### Calculated distance to the site's neighbours and change in volume per atom of point defects in crystals that contain tellurium

Each row gives the calculated distance to the site's neighbours and change in volume per atom for one of 8 point defects in crystals that contain tellurium. The calculations used BEEF-vdW, run in VASP 6.6.1.

| crystal | crystal structure | defect | mean distance to neighbours (Å) | change in volume (%) |
|---|---|---|---|---|
| As2Te3 | C2/m | 16.7% Bi | 2.9535 | -2.714 |
| ZnTe | zinc blende | Be-doped, cell of 32 atoms | 2.5076 | -1.687 |
| PdTe | NiAs type | S-doped, cell of 32 atoms | 2.7450 | -1.495 |
| SiTe2 | CdI2 type | 5.56% Au | 2.8183 | 0.151 |
| Zr3Te2 | I4/mmm | I-doped, cell of 25 atoms | 3.0465 | 0.290 |
| HfTe2 | CdI2 type | Sc-doped, cell of 27 atoms | 2.9343 | 0.392 |
| Hf3Te2 | I4/mmm | I-doped, cell of 25 atoms | 3.0403 | 0.399 |
| ScTe | NiAs type | In-doped, cell of 36 atoms | 3.1463 | 2.232 |

A larger change in volume per atom generally goes with a larger distance to the site's neighbours. S-doped PdTe and As2Te3 with 16.7% Bi depart from this. S-doped PdTe has the larger change in volume per atom (-1.495 % against -2.714 %), yet its distance to the site's neighbours is smaller (2.7450 Å against 2.9535 Å).